## Defect formation energy, maximum shift of a host atom and gap between filled and empty levels for a set of point defects in crystals that contain selenium

This entry records calculated defect formation energy, maximum shift of a host atom and gap between filled and empty levels for 16 point defects in crystals that contain selenium. All values were obtained with PBE as implemented in VASP.

```
crystal     crystal structure                                                                         defect  defect formation energy (eV)  max. shift of a host atom (Å)  gap between filled and empty levels (eV)
MgZn2SeS2                P3m1  Se-on-Mg antisite, +1.5% biaxial strain in the (0001) plane, cell of 24 atoms                          4.50                          0.169                                       0.9
Zn6SeS5                  P3m1                                      S vacancy (site 5 of 5), cell of 35 atoms                          3.56                          0.534                                       1.5
Zn4TeSe3                P-43m                                            Zn-on-Se antisite, cell of 32 atoms                          3.13                          0.602                                       1.0
RuTeSe                 Pmn2_1                                            Se-on-Ru antisite, cell of 24 atoms                          3.07                          0.356                                       0.1
Cd5Se2S3                  R3m                                      S vacancy (site 2 of 3), cell of 29 atoms                          2.67                          0.612                                       0.9
Zn3TeSeS                 P3m1                                              Te interstitial, cell of 37 atoms                          2.42                          1.629                                       0.5
Sb2TeSe2                    –                    Sb vacancy (next to 3 Se and 3 Te), sheet, cell of 34 atoms                          2.10                          0.241                                       0.0
BiSbTe2Se                   –                                            Bi vacancy, sheet, cell of 19 atoms                          1.97                          2.333                                       0.0
Cd2HgSeS2                P3m1  Hg-on-Se antisite, +1.6% biaxial strain in the (0001) plane, cell of 24 atoms                          1.89                          0.427                                       0.2
YHSe                    P-6m2                                              Li interstitial, cell of 25 atoms                          0.90                          0.118                                       0.0
Hf3TiSe8                    –                                     Ti-on-Hf antisite, sheet, cell of 36 atoms                          0.78                          0.082                                       0.2
Cd2TeSe                  P3m1                                            Te-on-Se antisite, cell of 36 atoms                          0.30                          0.161                                       0.2
Sn2SeS3                  Ima2                                              Sn interstitial, cell of 25 atoms                          0.21                          0.142                                       0.0
CdHg2Te2Se               P3m1                    Se-on-Te antisite (next to 1 Cd and 3 Hg), cell of 24 atoms                         -0.13                          0.149                                       0.0
Sr4Se3S                 Pm-3m                                             S-on-Se antisite, cell of 32 atoms                         -0.15                          0.049                                       2.3
MgCdSeS                   R3m                                             S-on-Se antisite, cell of 28 atoms                         -0.23                          0.098                                       1.6
```

The Bi vacancy in BiSbTe2Se shows the largest maximum shift of a host atom, 2.333 Å, whereas the S-on-Se antisite in Sr4Se3S shows the smallest, 0.049 Å. Crystals with a higher defect formation energy tend to have a larger maximum shift of a host atom as well. Comparing the Se-on-Mg antisite in MgZn2SeS2 with the Bi vacancy in BiSbTe2Se gives a counterexample. The defect formation energy is higher for the Se-on-Mg antisite in MgZn2SeS2 (4.50 eV against 1.97 eV), while the maximum shift of a host atom is smaller (0.169 Å against 2.333 Å). The energies listed are those of neutral defects, referenced to atoms exchanged with the pure elements.